A table of films that contain germanium with electron affinity, band gap and ionisation energy

The electron affinity, band gap and ionisation energy below are computed values. We got them with optB88-vdW in VASP, for 9 films that contain germanium. Structures first, then these numbers. The structures were relaxed with PBE.

| crystal | crystal structure | film | electron affinity (eV) | band gap (eV) | ionisation energy (eV) |
|---|---|---|---|---|---|
| Si5Ge(11-20) | P3m1 | 5.9 Å, H-capped | 3.49 | 1.59 | 5.1 |
| SiGe(110) | zinc blende | 9.9 Å, H-capped | 3.62 | 1.19 | 4.8 |
| GeSnSe2(11-20) | R3m | 4.1 Å | 3.99 | 1.06 | 5.1 |
| Ge2TeS(010) | Cm | 4.0 Å | 4.18 | 1.02 | 5.2 |
| Si3Ge(100) | P2/m | 19.2 Å, H-capped | 4.09 | 0.80 | 4.9 |
| GeSnTeSe(11-20) | R3m | 8.5 Å | 4.27 | 0.76 | 5.0 |
| Si2GeC(100) | Pmn2_1 | 10.0 Å | 4.66 | 0.39 | 5.1 |
| BeGeAs2(11-20) | R3m | 9.7 Å | 5.06 | 0.22 | 5.3 |
| Ge3C(11-20) | P3m1 | 7.3 Å | 4.50 | 0.19 | 4.7 |

The band gap and the electron affinity mostly pull in opposite directions. The crystals with the larger band gap tend to have the smaller electron affinity. The trend isn't perfect. Compare Ge2TeS(010) with Si3Ge(100). Band gap: 1.02 eV and 0.80 eV. Electron affinity: 4.18 eV and 4.09 eV. So Ge2TeS(010) has the larger band gap, but its electron affinity is larger. For the electron affinity, the two ends are BeGeAs2(11-20) at 5.06 eV and Si5Ge(11-20) at 3.49 eV.